## Calculated bulk modulus and band gap for crystals of space group C2/m that contain tin

Each row below is one of 10 crystals of space group C2/m that contain tin, with its bulk modulus and band gap as calculated by the unnamed code using r2SCAN.

```
crystal    bulk modulus (GPa)  band gap (eV)
Sr4GeSnO8              130.48           3.53
ZnSnO3                 139.19           1.50
SiSn                    63.79           0.57
Si3Sn                   78.69           0.37
MnRu5Sn6               140.03           0.00
CoRu5Sn6               145.39           0.00
GeSn2Te4                37.37           0.00
SnPb3                   45.02           0.00
FeRu5Sn6               144.82           0.00
GeSn2Se4                47.25           0.00
```

The bulk modulus spans from 37.37 GPa for GeSn2Te4 up to 145.39 GPa for CoRu5Sn6. Knowing the band gap of a crystal here tells you little about its bulk modulus.